The values in this table were calculated, not taken from elsewhere: elastic constant C33 and shear modulus for 8 crystals that contain oxygen, from SevenNet-l3i5 runs in SevenNet.

```
crystal,C33 (GPa),shear modulus (GPa)
Ba3MgP2O (P4/mmm),104.1,14.56
ZnCdCuO3 (P3m1),157.5,17.62
Ag8OF3 (P-3m1),184.2,18.71
HgGeO3 (R32),201.5,24.47
BaSrTi2O6 (R3m),198.8,39.64
ZrSnO3 (R3m),133.3,40.10
MgGaInO4 (R3m),218.7,55.86
YGaO3 (P6_3/mmc),226.0,66.09
```

YGaO3 had the highest shear modulus in the table (66.09 GPa), and Ba3MgP2O had the lowest shear modulus (14.56 GPa). There was a general tendency for a higher shear modulus to go with a higher elastic constant C33. This did not hold for ZrSnO3 compared with Ag8OF3. With a higher shear modulus of 40.10 GPa against 18.71 GPa, ZrSnO3 still had a lower elastic constant C33, 133.3 GPa against 184.2 GPa. A close pair in shear modulus was BaSrTi2O6 and ZrSnO3, at 39.64 GPa and 40.10 GPa. Their elastic constant C33 was not close at all: 198.8 GPa and 133.3 GPa.